For 12 crystals of space group Cc that contain sulfur, the density, volume per atom, lattice parameter c and formation energy were calculated with SevenNet-0, using SevenNet. The results are given in the following table.

```
crystal	density (g/cm³)	volume per atom (Å³)	c (Å)	formation energy (eV/atom)
AlCuSeS	4.1	20.36	6.600	-0.729
GaCuSeS	4.9	20.76	6.690	-0.530
Al2TeSeS	3.4	28.27	7.321	-0.856
LiNbSO2	3.9	14.01	6.018	-1.939
GaCdCuS3	4.4	21.29	6.812	-0.579
AlGaTeSeS	3.9	28.63	7.413	-0.704
Cd3Se2S	5.1	28.67	7.491	-0.633
Cd2SeS	5.0	28.06	8.222	-0.632
Li2GeS3	2.4	21.00	6.505	-0.900
InCuSeS	5.1	23.48	7.006	-0.467
Cu2GeS3	4.4	18.78	6.535	-0.330
Ga2TeSeS	4.4	28.77	7.355	-0.565
```

As a tendency, the crystals whose formation energy is higher also show a higher density. One departure from this concerns Cu2GeS3 and Cd3Se2S. Although the formation energy of Cu2GeS3 is higher, at -0.330 eV/atom against -0.633 eV/atom, its density is lower, at 4.4 g/cm³ against 5.1 g/cm³. The highest formation energy in the table is that of Cu2GeS3, at -0.330 eV/atom, and the lowest is that of LiNbSO2, at -1.939 eV/atom. For the 5 entries that contain copper, the mean formation energy comes to -0.527 eV/atom. The rest of the table averages -0.890 eV/atom.